### Table of lattice parameter c, maximum zone-centre phonon frequency without LO shift and lattice parameter b for crystals of space group Pna2_1 that contain nitrogen

Listed below are 6 crystals of space group Pna2_1 that contain nitrogen with their lattice parameter c, maximum zone-centre phonon frequency without LO shift and lattice parameter b. These are calculated values, obtained with PBEsol in VASP.

```
crystal	c (Å)	max. phonon at Γ, no LO shift (cm⁻¹)	b (Å)
MgSiN2	4.99	947.47	6.47
ZnSiN2	5.03	923.08	6.24
MgGeN2	5.17	771.77	6.62
MgSnN2	5.48	650.48	6.88
ZnGeN2	5.19	761.10	6.41
BeSiN2	4.68	928.96	5.74
```

The highest maximum zone-centre phonon frequency without LO shift belongs to MgSiN2 (947.47 cm⁻¹), and the lowest maximum zone-centre phonon frequency without LO shift to MgSnN2 (650.48 cm⁻¹). There is a general tendency for the lattice parameter c to be smaller where the maximum zone-centre phonon frequency without LO shift is higher. This does not hold for MgSiN2 and BeSiN2. The maximum zone-centre phonon frequency without LO shift of MgSiN2 is higher, at 947.47 cm⁻¹ against 928.96 cm⁻¹, but its lattice parameter c is larger, at 4.99 Å against 4.68 Å. For MgSiN2 947.47 cm⁻¹, MgGeN2 771.77 cm⁻¹, MgSnN2 650.48 cm⁻¹, in which one element is replaced by the next one down its group, the maximum zone-centre phonon frequency without LO shift falls each time.